The table lists the density of states near the Fermi level and change in volume per atom of 13 point defects in crystals that contain hafnium, calculated with PBEsol in GPAW.

| crystal | crystal structure | defect | DOS within 0.4 eV of the Fermi level (states/eV per atom) | change in volume (%) |
|---|---|---|---|---|
| HfNbAlC | P-3m1 | Ti-doped, cell of 32 atoms | 0.345 | -1.05 |
| Hf3Ge2 | P4/mbm | Ti-doped, cell of 30 atoms | 0.649 | -0.67 |
| HfB2 | P6/mmm | Sc-doped, cell of 24 atoms | 0.097 | -0.09 |
| HfTiGe2 | Amm2 | 25% Zr | 0.515 | 0.11 |
| Zr3Hf | P6_3/mmc | Sc-doped, cell of 24 atoms | 0.993 | 0.11 |
| Hf2Ge | I4/mcm | 6.25% Zr | 0.439 | 0.19 |
| HfTiN2 | P3m1 | 16.7% O | 0.383 | 0.31 |
| HfVSi | P4/nmm | Ge-doped, cell of 24 atoms | 0.478 | 0.42 |
| HfTi3Si8 | C222 | Ge-doped, cell of 24 atoms | 0.342 | 0.72 |
| HfWC | P3m1 | F-doped, cell of 27 atoms | 0.477 | 1.27 |
| HfTi3Si4 | Pm | 25% Al | 0.497 | 3.27 |
| BaHfGe2Cl | Cc | 25% Sn | 0.441 | 3.49 |
| HfGe2 | Cmcm | 25% Bi | 0.459 | 14.00 |

Of all entries, Sc-doped Zr3Hf has the highest density of states near the Fermi level, at 0.993 states/eV per atom, and Sc-doped HfB2 the lowest density of states near the Fermi level, at 0.097 states/eV per atom. The table shows no clear relation between density of states near the Fermi level and change in volume per atom.